# Properties of silicon-doped crystals: distance to the site's neighbours and substitution energy

This table collects calculated distance to the site's neighbours and substitution energy for 8 silicon-doped crystals. All values come from SevenNet-0+D3(BJ) calculations carried out in SevenNet 0.13.0.

| crystal | crystal structure | defect | mean distance to neighbours (Å) | substitution energy (eV) |
|---|---|---|---|---|
| Ga3InSe4 | P3m1 | Si-doped, cell of 32 atoms | 2.407 | 0.411 |
| Bi2Te2S | R-3m | Si-doped, cell of 35 atoms | 2.928 | 0.943 |
| AlGaIn2N4 | I-4 | Si-doped, cell of 32 atoms | 1.819 | -2.305 |
| AlIn2AsP2 | P3m1 | Si-doped, cell of 24 atoms | 2.550 | 1.056 |
| Sc4AlN5 | R-3m | Si-doped, cell of 40 atoms | 2.433 | 7.242 |
| InBi3Se6 | Cm | Si-doped, cell of 30 atoms | 2.833 | 0.682 |
| Li3PS4 | Fmm2 | Si-doped, −0.75% biaxial strain in the (110) plane, cell of 32 atoms | 2.130 | -0.787 |
| RbZn4As3 | P4/mmm | Si-doped, cell of 32 atoms | 2.538 | 0.527 |

There is a general tendency for the distance to the site's neighbours to be larger in crystals with a higher substitution energy. Compared with Si-doped InBi3Se6, Si-doped Sc4AlN5 has the higher substitution energy (7.242 eV against 0.682 eV) and yet the smaller distance to the site's neighbours (2.433 Å against 2.833 Å). At one end of the range stands Si-doped Sc4AlN5, with a substitution energy of 7.242 eV. At the other stands Si-doped AlGaIn2N4, with -2.305 eV. The defects considered carry no charge, and their energies assume atoms are exchanged with the pure elements.